Table 1 lists the ionisation energy and mean nearest-neighbour distance of 17 films with (010) faces, calculated at the LDA level with GPAW 26.7.0.

<table>
<tr><th>crystal</th><th>crystal structure</th><th>film</th><th>ionisation energy (eV)</th><th>mean nearest-neighbour distance (Å)</th></tr>
<tr><td>SiGeN2O(010)</td><td>Cc</td><td>8.4 Å</td><td>6.835</td><td>1.682</td></tr>
<tr><td>Si2GeN4(010)</td><td>P2_1/m</td><td>4.4 Å</td><td>6.135</td><td>1.695</td></tr>
<tr><td>NbAlO4(010)</td><td>Cmmm</td><td>9.7 Å</td><td>7.353</td><td>1.884</td></tr>
<tr><td>YTaO4(010)</td><td>P2/c</td><td>5.4 Å</td><td>7.955</td><td>1.921</td></tr>
<tr><td>Pt2TeSeS2(010)</td><td>Cm</td><td>3.8 Å</td><td>5.028</td><td>2.259</td></tr>
<tr><td>Ga3AsP2(010)</td><td>Imm2</td><td>5.8 Å</td><td>5.328</td><td>2.358</td></tr>
<tr><td>GaAlAs2(010)</td><td>Cm</td><td>4.0 Å</td><td>5.835</td><td>2.382</td></tr>
<tr><td>AlIn2As2P(010)</td><td>Cm</td><td>8.3 Å</td><td>5.372</td><td>2.426</td></tr>
<tr><td>Al2In2As3P(010)</td><td>Cm</td><td>10.2 Å</td><td>5.350</td><td>2.435</td></tr>
<tr><td>Ga2InAs3(010)</td><td>Imm2</td><td>18.3 Å</td><td>5.041</td><td>2.456</td></tr>
<tr><td>AlGa2In2As5(010)</td><td>Cm</td><td>6.1 Å</td><td>5.236</td><td>2.467</td></tr>
<tr><td>In3As2P(010)</td><td>Imm2</td><td>19.0 Å</td><td>5.062</td><td>2.546</td></tr>
<tr><td>Ga2Te3(010)</td><td>Cc</td><td>14.2 Å</td><td>5.077</td><td>2.564</td></tr>
<tr><td>Ge5Te4S(010)</td><td>Cm</td><td>8.1 Å</td><td>4.847</td><td>2.654</td></tr>
<tr><td>Sc2GeTe3Se(010)</td><td>Imm2</td><td>5.7 Å</td><td>4.798</td><td>2.671</td></tr>
<tr><td>La2S3(010)</td><td>Pnma</td><td>8.2 Å</td><td>5.107</td><td>2.718</td></tr>
<tr><td>Bi3SbTe5Se(010)</td><td>Cm</td><td>4.3 Å</td><td>4.820</td><td>2.756</td></tr>
</table>

YTaO4(010) shows the highest ionisation energy in the set, 7.955 eV, and Sc2GeTe3Se(010) the lowest, 4.798 eV. There is a clear tendency for the mean nearest-neighbour distance to be smaller in crystals whose ionisation energy is higher. One departure from this trend involves AlGa2In2As5(010) and Pt2TeSeS2(010): although the ionisation energy of AlGa2In2As5(010) is higher (5.236 eV versus 5.028 eV), its mean nearest-neighbour distance, 2.467 Å, is larger than that of Pt2TeSeS2(010), 2.259 Å.